## Worked example on crystals of two elements: Fermi velocities

The values in the table were not taken from experiment but calculated with rev-vdW-DF2 in VASP 6.6.1: they gave the Fermi velocities of 7 crystals of two elements. All crystal structures had been relaxed beforehand with PBE. The column for mean atomic mass did not come from the calculations. It was worked out from the formula.

```
crystal            mean atomic mass (u)  mean Fermi velocity (×10⁵ m/s)
Ti2N (R-3m)                       36.58                           2.895
AuPd (CsCl type)                 151.69                           4.492
Si2Sn (P6/mmm)                    58.29                          10.792
SiC (rock salt)                   20.05                           4.759
CuIr (Cmmm)                      127.88                           4.096
SiC (WC type)                     20.05                          10.665
NbC (zinc blende)                 52.46                           5.292
```

Sorting the crystals by Fermi velocity left their mean atomic mass values in no recognisable order. Averaged over the 3 crystals that contain silicon, the Fermi velocity was 8.739 ×10⁵ m/s. The remaining crystals averaged 4.194 ×10⁵ m/s.